## Minimum direct gap, density and volume per atom of crystals of space group P3m1

Below are 12 crystals of space group P3m1. For each one, the table shows the minimum direct gap, density and volume per atom that come out of our revPBE+D3(BJ) calculations in SIESTA 5.4.2.

<table>
<tr><th>crystal</th><th>minimum direct gap (eV)</th><th>density (g/cm³)</th><th>volume per atom (Å³)</th></tr>
<tr><td>MgCd2Te2Se</td><td>0.775</td><td>5.156</td><td>31.3</td></tr>
<tr><td>ZnCd2Te2Se</td><td>0.701</td><td>5.798</td><td>29.8</td></tr>
<tr><td>In8Te2Se3S3</td><td>0.202</td><td>5.390</td><td>29.0</td></tr>
<tr><td>In3AsP2</td><td>0.410</td><td>5.014</td><td>26.6</td></tr>
<tr><td>Ga3InSe4</td><td>0.563</td><td>5.139</td><td>25.8</td></tr>
<tr><td>Al2InAs3</td><td>1.052</td><td>4.430</td><td>24.6</td></tr>
<tr><td>Ga8Te2Se3S3</td><td>0.410</td><td>4.917</td><td>24.2</td></tr>
<tr><td>Al8Te2Se3S3</td><td>1.349</td><td>3.491</td><td>23.9</td></tr>
<tr><td>SnSeS</td><td>0.859</td><td>5.420</td><td>23.5</td></tr>
<tr><td>Ga3AsP2</td><td>1.392</td><td>4.519</td><td>21.2</td></tr>
<tr><td>Al3AsP2</td><td>2.523</td><td>2.900</td><td>20.8</td></tr>
<tr><td>ZnSiN2</td><td>0.926</td><td>4.856</td><td>10.4</td></tr>
</table>

Of all these crystals, ZnSiN2 shows the smallest volume per atom at 10.4 Å³, while MgCd2Te2Se reaches 31.3 Å³, the largest volume per atom here. If we compare any two crystals, the one with the larger volume per atom most often has the smaller minimum direct gap. Not every pair follows it. MgCd2Te2Se has a volume per atom of 31.3 Å³ and Ga8Te2Se3S3 one of 24.2 Å³, but the minimum direct gap of MgCd2Te2Se is 0.775 eV, which is larger than the 0.410 eV of Ga8Te2Se3S3. Group the 7 crystals that contain selenium together, and their mean volume per atom comes to 26.8 Å³. The rest come to 20.7 Å³. In the series Al3AsP2 20.8 Å³, Ga3AsP2 21.2 Å³, In3AsP2 26.6 Å³, one element moves down its group, and the volume per atom climbs at every step.